Crystals of three elements, calculated density and mean nearest-neighbour distance

For 16 crystals of three elements we calculated the density and mean nearest-neighbour distance with r2SCAN in GPAW 26.7.0. The values are set out in the following table. Unlike the other columns, the mean atomic mass is fixed by the formula and not calculated.

```
crystal            density (g/cm³)  mean atomic mass (u)  mean nearest-neighbour distance (Å)
Sc2AlN3 (I4/mmm)              4.18                  26.5                                2.087
NaCrS2 (R-3m)                 3.23                  34.8                                2.536
AlBAs2 (P-3m1)                5.09                  46.9                                2.423
NaSnN (P6_3mc)                4.96                  51.9                                2.296
YNi2Si2 (I4/mmm)              5.88                  52.5                                2.442
Zr3HfN4 (Cmmm)                8.85                  63.5                                2.269
Ti2CuRu (P4/mmm)              7.51                  65.1                                2.650
WMo2C3 (P-6m2)               11.01                  68.6                                2.193
Mg4Te3Se (P-43m)              3.65                  69.9                                2.682
LuTaO4 (Cmmm)                 9.07                  70.0                                2.015
Al2WMo (C2/m)                 9.12                  83.4                                2.692
ZnPbS2 (P4/mmm)               6.42                  84.2                                2.784
LuGa2Ni2 (I4/mmm)             9.21                  86.4                                2.481
Cd3Te2Se (P-3m1)              7.09                 111.9                                2.949
LaTlSe2 (R-3m)                6.44                 125.3                                3.111
SnPb3Te4 (P4/mmm)             7.62                 156.3                                3.221
```

On the whole, crystals with a larger mean nearest-neighbour distance also have a higher mean atomic mass. Compare NaCrS2 with LuTaO4: mean nearest-neighbour distance 2.536 Å against 2.015 Å, mean atomic mass 34.8 u against 70.0 u. Here the larger mean nearest-neighbour distance comes with a lower mean atomic mass, contrary to the tendency. The largest mean nearest-neighbour distance belongs to SnPb3Te4 (3.221 Å) and the smallest to LuTaO4 (2.015 Å).